Distance to the site's neighbours and density of states near the Fermi level of point defects in crystals that contain cobalt

This table gives distance to the site's neighbours and density of states near the Fermi level for 15 point defects in crystals that contain cobalt. Calculations done in GPAW at the PBE level.

| crystal | crystal structure | defect | mean distance to neighbours (Å) | DOS within 0.4 eV of the Fermi level (states/eV per atom) |
|---|---|---|---|---|
| FeCo2Sn3 | Pmma | 16.7% Ge | 2.55 | 0.9 |
| YGa5Co | P4/mmm | Sr-doped, cell of 28 atoms | 3.05 | 0.3 |
| Co4NiSi10 | C2/m | 25% Pt | 2.50 | 0.2 |
| CoCu | P-3m1 | 8.33% Ag | 2.60 | 0.8 |
| FeCoSi4 | R-3m | Zn-doped, cell of 24 atoms | 2.49 | 0.4 |
| NbCo2 | R-3m | 25% Ni, +0.5% biaxial strain in the (111) plane | 2.37 | 1.5 |
| Co2NiCu3 | P-3m1 | 25% Pd | 2.63 | 0.8 |
| Co6WMo | P-6m2 | 16.7% Ni | 2.54 | 1.0 |
| Zr4Co7Ge6 | Im-3m | 25% Hf | 2.81 | 0.5 |
| Al2CoNi | P4/mmm | 25% Au | 2.65 | 0.5 |
| HfCo2Si2 | I4/mmm | Sc-doped, −1.5% biaxial strain in the (001) plane, cell of 25 atoms | 2.96 | 0.5 |
| Co2Rh | P-6m2 | 4.17% Au | 2.65 | 1.1 |
| ZrHfCo4Si4 | P4/mmm | 25% Al | 2.41 | 0.4 |
| CoNiSi4 | Pmmn | Mn-doped, cell of 24 atoms | 2.33 | 0.3 |
| CoNi3Si8 | Pm-3m | Ga-doped, cell of 24 atoms | 2.40 | 0.2 |

Sorting by density of states near the Fermi level says little about distance to the site's neighbours here. Of these crystals, 6 contain silicon. Their densities of states near the Fermi level average 0.3 states/eV per atom, against 0.8 states/eV per atom for the others.